**Calculated change in volume per atom and distance to the site's neighbours for point defects in crystals that contain phosphorus**

Calculated change in volume per atom and distance to the site's neighbours of 20 point defects in crystals that contain phosphorus are collected in the table. All values were obtained with PBEsol in VASP 6.6.1.

```
crystal        crystal structure                                             defect  change in volume (%)  mean distance to neighbours (Å)
Al3Ga2P5                      Cm                                           11.1% Zn                 −0.38                           2.3462
AlInAsP                      R3m                         Ge-doped, cell of 32 atoms                  0.68                           2.5302
GaTlAsP                     Pmm2  12.5% C, −0.75% biaxial strain in the (001) plane                 −1.70                           2.1464
In4SbAsP2                  P-42m                         Sn-doped, cell of 32 atoms                  0.03                           2.7203
Al3Ga3SbAs3P2               P31m                         Sn-doped, cell of 36 atoms                  1.78                           2.6449
CsSbP2O8                     P-3                                            12.5% N                  2.46                           1.5921
TiMoP2                      Imm2                          S-doped, cell of 36 atoms                 −0.07                           2.4623
NaCdP                     P6_3mc                         Li-doped, cell of 24 atoms                 −1.31                           2.4456
Al2In4Sb5P                  P3m1                         Se-doped, cell of 36 atoms                 −0.47                           2.7007
AlTlAsP                     P3m1                         Pb-doped, cell of 36 atoms                  0.47                           2.6788
Mo2As3P                       Cm                         Sn-doped, cell of 36 atoms                  1.81                           2.6982
LiAgP2S6                      C2                                           16.7% As                 −0.55                           2.2043
ZnSnP2                     I-42d                         As-doped, cell of 32 atoms                  2.09                           2.5151
AlP                     wurtzite                                           12.5% Sn                  3.13                           2.5538
AlGaPN                      Pmm2                                             25% Si                  9.46                           2.3451
Na4PBr                      R-3m                         Te-doped, cell of 24 atoms                 −0.21                           3.1220
AlGa2AsP2                   P3m1                         Sn-doped, cell of 24 atoms                  2.07                           2.5761
TlPbPS4                     Pnma                         Si-doped, cell of 28 atoms                 −0.23                           2.1301
AlGaIn2P4                  P-4m2                         Hg-doped, cell of 32 atoms                  1.07                           2.5191
AlGa3P2N2                   Cmm2                                           16.7% Zn                 −0.94                           2.1965
```

Ordering the crystals by distance to the site's neighbours does not produce a recognizable trend in the change in volume per atom. Although their distance to the site's neighbours is almost equal, at 2.3462 Å for Al3Ga2P5 with 11.1% Zn and 2.3451 Å for AlGaPN with 25% Si, the two differ clearly in change in volume per atom: −0.38 % against 9.46 %.